The table lists the elastic constant C12 and basal-plane lattice thermal conductivity at 300 K of 14 crystals of space group R3m that contain phosphorus, calculated with PBEsol in the unnamed code.

```
crystal	C12 (GPa)	basal-plane lattice thermal conductivity at 300 K (W/(m K))
Ga5Sb3P2	35.11	16.82
In5SbAsP3	40.94	10.44
Ga5SbAsP3	45.80	22.21
In5SbAs3P	38.68	10.84
Al5SbAsP3	47.31	28.95
In7Sb2As4P	37.64	9.02
In5As3P2	40.88	23.54
AlIn4As2P3	43.78	18.46
GaIn6P7	45.15	35.39
In5Sb3P2	35.10	8.68
Al5As3P2	50.12	48.29
B5SbAsP3	72.44	208.97
AlGa4As2P3	47.77	31.86
Ga7Sb2As2P3	39.54	17.41
```

A higher basal-plane lattice thermal conductivity at 300 K tends to go with a higher elastic constant C12. Compare Ga5Sb3P2 and In5SbAsP3: the basal-plane lattice thermal conductivity at 300 K of Ga5Sb3P2 is higher (16.82 W/(m K) against 10.44 W/(m K)), but its elastic constant C12 is lower (35.11 GPa against 40.94 GPa).

In5As3P2 also deviates. Its basal-plane lattice thermal conductivity at 300 K of 23.54 W/(m K) is higher than the 18.46 W/(m K) of AlIn4As2P3, but its elastic constant C12 of 40.88 GPa is lower than the 43.78 GPa of AlIn4As2P3. The highest elastic constant C12 belongs to B5SbAsP3 at 72.44 GPa, the lowest elastic constant C12 to In5Sb3P2 at 35.10 GPa.